The table below lists volume per atom, net spin moment per atom and formation energy for 12 crystals that contain silicon, calculated with PBE+U in VASP 6.6.1. Unlike the other columns, mean atomic mass follows from the formula and was not calculated.

```
crystal     structure  volume per atom (Å³)  net moment per atom (μB)  formation energy (eV/atom)  mean atomic mass (u)
GdMo4Si2     P4_2/mnm                 17.15                      1.03                      -0.246                  85.3
EuSi4O9         P-6c2                 12.27                      0.50                      -3.262                  29.2
CaCrSiO5         C2/c                 11.49                      0.25                      -2.917                  25.0
CrAg5Si2O8         C2                 14.37                      0.19                      -1.576                  48.5
Rb2CrSi3O9         P1                 15.29                      0.13                      -2.812                  30.1
GdRe4Si6        I-42m                 17.44                      0.00                      -0.106                  97.3
Li2Gd2Si3        Cmcm                 18.85                      0.00                      -0.597                  58.9
YFeSi2O7           C2                 11.96                      0.00                      -3.096                  28.4
VCuSiO4          Cmcm                 10.59                      0.00                      -2.333                  29.5
CoNiSiO4       P2_1/c                 10.64                      0.00                      -2.136                  30.0
SrMn2Si2O7       Cmcm                 14.67                      0.00                      -2.936                  30.5
La2FeSiO6         P-1                 11.69                      0.00                      -3.232                  45.8
```

The volume per atom of Li2Gd2Si3 is the largest in the set (18.85 Å³), and that of VCuSiO4 is the smallest (10.59 Å³). Crystals with a higher mean atomic mass tend to have a larger volume per atom as well, though not without exceptions. The tendency breaks for CoNiSiO4 and YFeSi2O7. Although the mean atomic mass of CoNiSiO4 (30.0 u) is higher than that of YFeSi2O7 (28.4 u), the volume per atom of CoNiSiO4 (10.64 Å³) is smaller than that of YFeSi2O7 (11.96 Å³).